### Layer spacing and minimum direct gap of sheets that contain indium

The following data cover 6 sheets that contain indium. For each crystal they give the layer spacing and minimum direct gap, calculated with LDA in VASP.

| crystal | form | layer spacing (Å) | minimum direct gap (eV) |
|---|---|---|---|
| GaInSe2 | 4 layers | 8.03 | 0.584 |
| GaIn3Te2Se2 | 2 layers | 8.51 | 0.889 |
| GaInS2 | turned 180°, S over a hollow | 7.75 | 1.493 |
| InSe | 3 layers | 8.25 | 0.879 |
| InTe | parallel, Te over In | 8.57 | 1.045 |
| In2TeSe | 2 layers | 8.70 | 0.827 |

GaInS2 shows the largest minimum direct gap in the table, with 1.493 eV. GaInSe2 lies at the other end, with 0.584 eV. The table shows no clear relation between the minimum direct gap and the layer spacing.